**Crystals with the Heusler structure: calculated lattice parameter a, density of states near the Fermi level, Fermi velocity and formation energy**

The table lists the lattice parameter a, density of states near the Fermi level, Fermi velocity and formation energy of 12 crystals with the Heusler structure, calculated at the PBEsol level with VASP 6.6.1.

| crystal | a (Å) | DOS within 0.2 eV of the Fermi level (states/eV per atom) | mean Fermi velocity (×10⁵ m/s) | formation energy (eV/atom) |
|---|---|---|---|---|
| ZrRh2Sn | 6.45 | 0.932 | 2.91 | −0.7671 |
| LiRh2Sn | 6.12 | 0.305 | 7.27 | −0.5552 |
| MnPd2Sn | 6.32 | 0.468 | 6.37 | −0.3859 |
| ScInAg2 | 6.68 | 0.390 | 6.20 | −0.3588 |
| CrFe2Si | 5.53 | 1.437 | 1.06 | −0.3397 |
| TiCu2Pt | 5.96 | 1.117 | 2.87 | −0.3373 |
| MnPd2Sb | 6.37 | 0.436 | 5.34 | −0.2869 |
| AgPd2Ge | 6.22 | 0.494 | 6.97 | −0.2546 |
| Ga2CuIr | 6.02 | 0.405 | 7.76 | −0.2144 |
| Co2WSi | 5.74 | 1.393 | 2.02 | −0.1054 |
| Au2PtSn | 6.57 | 0.450 | 7.65 | −0.0286 |
| GaPt2W | 6.26 | 0.797 | 4.53 | 0.0121 |

The data indicate an inverse tendency: where the density of states near the Fermi level is higher, the Fermi velocity is mostly lower. This tendency is not without exceptions. Although AgPd2Ge has the higher density of states near the Fermi level (0.494 states/eV per atom against 0.436 states/eV per atom for MnPd2Sb), its Fermi velocity of 6.97 ×10⁵ m/s is higher than that of MnPd2Sb, 5.34 ×10⁵ m/s. The density of states near the Fermi level ranges from 0.305 states/eV per atom for LiRh2Sn to 1.437 states/eV per atom for CrFe2Si.